# The defect formation energy and maximum shift of a host atom of copper interstitials

The following table gathers 9 copper interstitials. For each of them, the defect formation energy and maximum shift of a host atom were obtained by calculation with SevenNet-l3i5 in SevenNet 0.13.0.

<table>
<tr><th>crystal</th><th>crystal structure</th><th>defect</th><th>defect formation energy (eV)</th><th>max. shift of a host atom (Å)</th></tr>
<tr><td>Al2Cu</td><td>P-3m1</td><td>Cu interstitial, +2% biaxial strain in the (0001) plane, cell of 28 atoms</td><td>1.45</td><td>0.60</td></tr>
<tr><td>InAlN2</td><td>I-42d</td><td>Cu interstitial, cell of 33 atoms</td><td>3.46</td><td>0.15</td></tr>
<tr><td>SiGe4Sn</td><td>P3m1</td><td>Cu interstitial, cell of 55 atoms</td><td>1.23</td><td>0.13</td></tr>
<tr><td>HfC</td><td>zinc blende</td><td>Cu interstitial, cell of 33 atoms</td><td>-0.30</td><td>0.10</td></tr>
<tr><td>Al2In5P7</td><td>R3m</td><td>Cu interstitial, cell of 43 atoms</td><td>0.79</td><td>0.10</td></tr>
<tr><td>BP</td><td>wurtzite</td><td>Cu interstitial, cell of 37 atoms</td><td>2.23</td><td>0.09</td></tr>
<tr><td>Ga2AsP</td><td>R3m</td><td>Cu interstitial, cell of 29 atoms</td><td>0.98</td><td>0.07</td></tr>
<tr><td>Ge</td><td>P6_3/mmc</td><td>Cu interstitial, cell of 33 atoms</td><td>1.18</td><td>0.07</td></tr>
<tr><td>CeO2</td><td>fluorite</td><td>Cu interstitial, cell of 25 atoms</td><td>2.91</td><td>0.06</td></tr>
</table>

If one sorts the table by defect formation energy, the maximum shift of a host atom shows no clear pattern along the list. The defect formation energy spans a range from -0.30 eV for the Cu interstitial in HfC up to 3.46 eV for the Cu interstitial in InAlN2.